Results for crystals that contain magnesium: minimum direct gaps

The minimum direct gaps reported here for 14 crystals that contain magnesium are calculated values. They were obtained with GPAW, using HSE06@PBE. All calculations were performed on structures previously relaxed with PBE. The mean atomic mass is not a calculated quantity. It follows directly from the chemical formula.

```
crystal               mean atomic mass (u)  minimum direct gap (eV)
MgH2 (rutile)                            9                     5.74
MgZnCd2O4 (Pm)                          47                     1.90
MgTeO (R3)                              56                     1.02
MgSnN2 (I-42d)                          43                     1.97
Mg6ZnGeSe8 (C2/m)                       57                     2.13
Mg3CdGe4O8 (Pm)                         38                     2.33
Mg4Te3S (P-4m2)                         64                     2.85
MgZnSi2N4 (Pc)                          25                     5.28
Mg3Zn2CdO6 (P3m1)                       34                     2.15
Sr2MgNb2PbO9 (P-3m1)                    49                     4.86
MgSe (rock salt)                        52                     3.39
MgF2 (rutile)                           21                     9.11
MgSnAs2 (I-42d)                         73                     0.96
MgZn3O4 (P-43m)                         36                     2.98
```

The minimum direct gaps and mean atomic masses in the table are broadly anticorrelated: crystals with a larger minimum direct gap mostly show a lower mean atomic mass. This trend is not followed by Mg4Te3S and MgZnCd2O4. For Mg4Te3S, the minimum direct gap is 2.85 eV and the mean atomic mass is 64 u, while for MgZnCd2O4 they are 1.90 eV and 47 u. Thus the minimum direct gap of Mg4Te3S is larger, but its mean atomic mass is higher.